The table lists elastic constant C33 and transverse speed of sound for 10 crystals that contain germanium. All values were calculated with PET-OMat-S+D3(BJ) in UPET.

<table>
<tr><th>crystal</th><th>structure</th><th>C33 (GPa)</th><th>transverse speed of sound (km/s)</th></tr>
<tr><td>In2GeTe</td><td>I-42d</td><td>59.06</td><td>1.841</td></tr>
<tr><td>MgCu2GeTe4</td><td>I-42m</td><td>62.66</td><td>1.802</td></tr>
<tr><td>SrGaGeH</td><td>P3m1</td><td>70.13</td><td>2.900</td></tr>
<tr><td>Ga2CdGeAs4</td><td>I-42m</td><td>82.81</td><td>2.362</td></tr>
<tr><td>SiGeSn2</td><td>R3m</td><td>106.26</td><td>2.530</td></tr>
<tr><td>Si3Ge6Sn5</td><td>R3m</td><td>111.66</td><td>2.569</td></tr>
<tr><td>Si6GeSn5</td><td>P3m1</td><td>125.72</td><td>2.793</td></tr>
<tr><td>Zr3Ge3N8</td><td>R3</td><td>219.69</td><td>3.111</td></tr>
<tr><td>Ge3Sn3N8</td><td>R3</td><td>265.43</td><td>2.928</td></tr>
<tr><td>Ru4SiGe3</td><td>R3</td><td>349.16</td><td>2.931</td></tr>
</table>

Zr3Ge3N8 has the highest transverse speed of sound in the table, 3.111 km/s. MgCu2GeTe4 has the lowest transverse speed of sound, 1.802 km/s. A higher elastic constant C33 goes with a higher transverse speed of sound in most cases here. Compare SiGeSn2 and SrGaGeH. The elastic constant C33 is higher for SiGeSn2 (106.26 GPa) than for SrGaGeH (70.13 GPa). The transverse speed of sound is lower for SiGeSn2 (2.530 km/s) than for SrGaGeH (2.900 km/s).